**Crystals of two elements compared by density of states near the Fermi level and Fermi velocity**

For a first look at crystals of two elements, the table shows the density of states near the Fermi level and Fermi velocity of 7 of them, as calculated with MS2 in GPAW. Keep in mind that the structures were first relaxed with PBE, and only then were the values calculated with another method. The mean atomic mass in the table is not a result of the calculations. It follows directly from the chemical formula.

| crystal | structure | mean atomic mass (u) | DOS within 0.2 eV of the Fermi level (states/eV per atom) | mean Fermi velocity (×10⁵ m/s) |
|---|---|---|---|---|
| ZnTe | NiAs type | 96.49 | 0.3 | 5.167 |
| Al2Cu | CdI2 type | 39.17 | 0.3 | 9.489 |
| NiMo2 | fluorite | 83.53 | 1.2 | 3.668 |
| NaIn | Fd-3m | 68.91 | 0.2 | 7.452 |
| IrRu | P4/mmm | 146.64 | 0.9 | 6.823 |
| FeSe | NiAs type | 67.41 | 1.0 | 3.026 |
| NiRu | P4/mmm | 79.88 | 1.2 | 4.169 |

The Fermi velocity runs from 3.026 ×10⁵ m/s for FeSe up to 9.489 ×10⁵ m/s for Al2Cu. The Fermi velocity and the density of states near the Fermi level tend to move in opposite directions: where the Fermi velocity is higher, the density of states near the Fermi level is mostly lower. Here is one case that does not fit: the Fermi velocity is 4.169 ×10⁵ m/s for NiRu and 3.026 ×10⁵ m/s for FeSe, while the density of states near the Fermi level is 1.2 states/eV per atom for NiRu and 1.0 states/eV per atom for FeSe, so NiRu has the higher density of states near the Fermi level of the two.